# Minimum direct gaps of crystals that contain sulfur

Calculations with optB88-vdW in VASP 6.6.1 supply the minimum direct gaps of 13 crystals that contain sulfur, which the following table sets side by side. The atomic positions and cell shapes are relaxed beforehand with PBE+D3(BJ). One column, the mean atomic mass, stands apart: the formula determines it, not the calculations.

```
crystal	structure	minimum direct gap (eV)	mean atomic mass (u)
WSeS	P3m1	1.292	98
ZrHfSeS3	Cm	0.623	74
PtSnSe2S2	P3m1	1.009	89
As4S3O3	C2	2.315	44
PtSnSeS3	P3m1	1.214	81
ZrHfS4	P2/m	0.904	66
In4Se3S	P3m1	0.371	91
Al8Se5S3	Pm	1.276	44
W2TeS3	Pmn2_1	1.184	99
SnS2	Fd-3m	1.121	61
Hf5Se4S6	P-3m1	1.278	93
As2S3	C2/m	1.053	49
ZrPtSe2S2	P3m1	0.893	85
```

Knowing the mean atomic mass of a crystal here tells us little about its minimum direct gap. The minimum direct gap ranges from 0.371 eV for In4Se3S up to 2.315 eV for As4S3O3.